**Maximum atomic spin moment and maximum gap near the Fermi level for a set of point defects in crystals that contain magnesium**

For 7 point defects in crystals that contain magnesium, the maximum atomic spin moment and maximum gap near the Fermi level were calculated with PBE+D3 in SIESTA, and the results are collected in the table. All structures used here had previously been relaxed with PBEsol.

| crystal | crystal structure | defect | max. spin moment of an atom (μB) | max. gap near the Fermi level (eV) |
|---|---|---|---|---|
| Mg2P2O7 | C2/m | 16.7% Ge | 0.292 | 5.06 |
| Mg2Zn3O5 | I-4m2 | Zn vacancy (site 1 of 2), cell of 49 atoms | 0.309 | 1.72 |
| KMgF3 | cubic perovskite | Mg vacancy, cell of 39 atoms | 0.216 | 7.34 |
| MgS | P6_3mc | H interstitial, cell of 33 atoms | 0.614 | 1.63 |
| Mg4TeSe3 | Cm | 8.33% Sb, −1.5% biaxial strain in the (001) plane | 0.541 | 1.36 |
| MgZnO2 | P3m1 | Zn vacancy, −4.5% biaxial strain in the (0001) plane, cell of 35 atoms | 0.331 | 2.13 |
| MgF2 | P4_2/mnm | Mg vacancy, −2.4% biaxial strain in the (001) plane, cell of 23 atoms | 0.426 | 7.29 |

The maximum atomic spin moment and the maximum gap near the Fermi level broadly move in opposite directions: where the maximum atomic spin moment is larger, the maximum gap near the Fermi level is mostly smaller. The Mg vacancy in MgF2 and the Zn vacancy in Mg2Zn3O5 go against this tendency. The maximum atomic spin moment of the Mg vacancy in MgF2 is larger (0.426 μB against 0.309 μB), while its maximum gap near the Fermi level is larger: 7.29 eV against 1.72 eV. The maximum atomic spin moment ranges from 0.216 μB for the Mg vacancy in KMgF3 to 0.614 μB for the H interstitial in MgS. A mean maximum atomic spin moment of 0.311 μB is found for the 3 crystals that contain oxygen, against 0.449 μB for all other entries.